## Properties of films with (11-20) faces: mean nearest-neighbour distance and surface energy

Calculations with PET-MAD-S 1.6 in UPET supplied the mean nearest-neighbour distance and surface energy shown below for 15 films with (11-20) faces.

```
crystal,crystal structure,film,mean nearest-neighbour distance (Å),surface energy (J/m²)
TiNbAlC(11-20),P6_3mc,4.6 Å,2.220,2.73
ZrNbN2(11-20),P-6m2,7.6 Å,2.145,2.70
MoP(11-20),WC type,8.0 Å,2.404,2.56
CuPt(11-20),WC type,8.2 Å,2.556,2.06
Hf(11-20),hcp,4.8 Å,2.936,2.00
SrSnSe2(11-20),R-3m,6.6 Å,2.969,0.70
GaInN2(11-20),P3m1,8.3 Å,1.956,1.42
VGe2B(11-20),P3m1,3.6 Å,2.191,0.62
Si2GeC(11-20),P3m1,8.5 Å,2.001,0.43
AlAs(11-20),wurtzite,12.0 Å,2.431,0.77
Al2InN3(11-20),P3m1,6.5 Å,1.866,1.76
AlInP2(11-20),R3m,4.0 Å,2.347,0.67
SrCuAs(11-20),P6_3/mmc,6.3 Å,2.592,1.01
TiNbN2(11-20),P3m1,8.0 Å,1.953,1.64
ZnSe(11-20),wurtzite,8.0 Å,2.394,0.39
```

The surface energy is highest for TiNbAlC(11-20) and lowest for ZnSe(11-20), the two values being 2.73 J/m² and 0.39 J/m². No consistent connection between the mean nearest-neighbour distance and the surface energy can be seen among these crystals. With a mean nearest-neighbour distance of 2.220 Å, TiNbAlC(11-20) nearly matches VGe2B(11-20) (2.191 Å). Its surface energy of 2.73 J/m², however, is clearly different from the 0.62 J/m² of VGe2B(11-20).